Crystals that contain tellurium: longitudinal speed of sound, Debye temperature and elastic constant C11

Below are 17 crystals that contain tellurium. For each, longitudinal speed of sound, Debye temperature and elastic constant C11 were calculated with PET-OMat-S, using UPET.

```
crystal      structure  longitudinal speed of sound (km/s)  elastic Debye temperature (K)  C11 (GPa)
HgPbTeSe          P3m1                               2.288                          68.07         39
K3TeF            Pm-3m                               3.580                         225.44         40
Ag2HgSiTe4       I-42m                               3.037                         156.86         50
MgTe          wurtzite                               3.663                         184.84         51
HgCdTe2          P-4m2                               2.821                         145.70         55
Mg6Te5Se          P31m                               3.868                         196.96         56
MgZn2Hg3Te6       P3m1                               2.987                         158.78         56
Sn4Te3S5           R3m                               3.334                         196.92         58
Zn2Hg2TeS3        P3m1                               3.365                         181.39         63
Sn4Te3Se        P4/mmm                               3.269                         189.95         65
Zn3Cd2Te2S3        R3m                               3.883                         224.17         70
ZnCo2Te4        spinel                               3.774                         231.97         92
Ba2FeTeO6        Fm-3m                               4.901                         313.95        123
NiPdTeSe          P3m1                               3.855                         178.80        127
Co2NiTe4        spinel                               4.073                         242.85        136
Hf6FeTeS           P-6                               3.918                         258.18        170
Ba2MgTeO6        Fm-3m                               5.686                         454.11        170
```

Crystals with a higher Debye temperature mostly have a higher longitudinal speed of sound as well. Sn4Te3S5 does not follow this. Its Debye temperature is higher than that of NiPdTeSe, 196.92 K against 178.80 K. Yet its longitudinal speed of sound is lower: 3.334 km/s against 3.855 km/s. K3TeF and Mg6Te5Se form a further exception. K3TeF has the higher Debye temperature (225.44 K, with 196.96 K for Mg6Te5Se). Its longitudinal speed of sound is nevertheless lower (3.580 km/s, with 3.868 km/s for Mg6Te5Se). Split the table by whether the crystals contain mercury. The 5 that do have a mean Debye temperature of 142.16 K. The others have a mean of 241.51 K.